For 9 crystals that contain magnesium, the formation energy and net spin moment per atom were calculated with PBE, using VASP, and are given in the following table. The mean atomic mass is determined by the formula alone and requires no calculation.

| crystal | structure | formation energy (eV/atom) | net moment per atom (μB) | mean atomic mass (u) |
|---|---|---|---|---|
| MgMnPt4 | I4/mcm | -0.197 | 0.00 | 143.26 |
| Mg8Cr2Ir15 | C2/m | -0.224 | 0.00 | 127.27 |
| La12MgFe6 | Immm | 0.050 | 0.10 | 106.65 |
| MgZnCd2Co2O6 | Cm | -1.206 | 0.51 | 44.03 |
| MgFe6P4 | P-6m2 | -0.553 | 0.00 | 43.93 |
| MgFe3C2 | P6/mmm | 0.077 | 0.01 | 35.98 |
| Mg18FeCo4Ni3 | Cm | 0.081 | 0.19 | 34.81 |
| Mg3Cu5O8 | Pm | -1.227 | 0.14 | 32.41 |
| Li2MgNi | P-43m | -0.032 | 0.00 | 24.22 |

Within this table, the net spin moment per atom and the mean atomic mass show no clear relation.